Crystals that contain bismuth: maximum zone-centre phonon frequency without LO shift and density

We calculated the maximum zone-centre phonon frequency without LO shift and density of 16 crystals that contain bismuth with PET-OMAD-S, using UPET. The results are collected in the table. We did not compute the mean atomic mass. It was obtained from the chemical formula.

```
crystal                    mean atomic mass (u)  max. phonon at Γ, no LO shift (cm⁻¹)  density (g/cm³)
ZnSiBiAs (R3m)                             94.3                                 404.6              6.1
Cd3BiP (Pmm2)                             115.4                                 226.6              7.1
K2Bi4S7 (C2/c)                             87.6                                 310.8              5.1
TaNbBiAs (Imm2)                           139.4                                 261.0             11.7
AuBiS2 (P-6m2)                            117.5                                 404.8              7.2
Ca6Bi3Br2Cl (P31m)                         88.6                                 214.2              4.2
Ba2TaBiO6 (I4/m)                           76.1                                 749.5              8.1
MgGeBiP (R3m)                              84.2                                 393.4              5.5
Bi2Sb2Te5Se (Cm)                          137.8                                 153.4              7.2
RbBiO3 (cubic perovskite)                  68.5                                 494.2              7.4
CaMg2BiN (P4/mmm)                          62.3                                 383.7              5.5
B3Bi3N8 (P-6)                              55.1                                1068.8              8.0
GaIr2Bi (P-6m2)                           165.8                                 174.9             14.7
TlBiSe2 (R-3m)                            142.8                                 143.9              8.3
InBiS (P3m1)                              118.6                                 252.9              7.9
PtBi2 (Pa-3)                              204.3                                 141.2             13.4
```

Crystals with a higher mean atomic mass mostly had a lower maximum zone-centre phonon frequency without LO shift, though not in every case. Comparing AuBiS2 with K2Bi4S7 gave an exception. AuBiS2 had a higher mean atomic mass, 117.5 u against 87.6 u, and still a maximum zone-centre phonon frequency without LO shift that was higher, 404.8 cm⁻¹ against 310.8 cm⁻¹. The maximum zone-centre phonon frequency without LO shift was highest for B3Bi3N8 (1068.8 cm⁻¹) and lowest for PtBi2 (141.2 cm⁻¹).